Results for crystals that contain gallium: shear modulus, density and mean nearest-neighbour distance

Below, the shear modulus, density and mean nearest-neighbour distance are listed for 13 crystals that contain gallium. These values were obtained from calculations with PET-MAD-S 1.6 in UPET. No calculation was needed for the mean atomic mass, since it follows from the formula.

```
crystal         structure  mean atomic mass (u)  shear modulus (GPa)  density (g/cm³)  mean nearest-neighbour distance (Å)
GaIn6Sb7              R3m                   115                 21.7            5.598                                 2.79
Ga3In2Sb5            Imm2                   105                 25.0            5.566                                 2.69
AlGaIn3Sb4As           Cm                   100                 24.4            5.366                                 2.65
Ga5InSb6             P3m1                    99                 26.5            5.524                                 2.67
GaIn2As3             Imm2                    87                 29.8            5.479                                 2.52
Al2GaIn5Sb2As6         Pm                    87                 27.6            5.204                                 2.58
NbGaBr6               R-3                    80                  6.2            4.234                                 2.60
Al3GaSb3P            Amm2                    68                 30.6            4.224                                 2.53
Ga2Cu2TeS3             C2                    61                 30.9            4.944                                 2.34
GaBSbN               P3m1                    54                 58.2            5.910                                 1.85
Ga7AsP6               R3m                    53                 48.1            4.319                                 2.36
AlGa2BP4               Pm                    38                 62.1            3.470                                 2.18
GaAlN2               R-3m                    31                173.3            5.896                                 2.05
```

The shear modulus and the mean nearest-neighbour distance broadly run in opposite directions: the crystals with a higher shear modulus mostly have a smaller mean nearest-neighbour distance. An exception is seen with Ga3In2Sb5 and NbGaBr6: Ga3In2Sb5 has the higher shear modulus (25.0 GPa against 6.2 GPa), yet its mean nearest-neighbour distance (2.69 Å) is larger than that of NbGaBr6 (2.60 Å). The shear modulus is highest for GaAlN2 (173.3 GPa) and lowest for NbGaBr6 (6.2 GPa).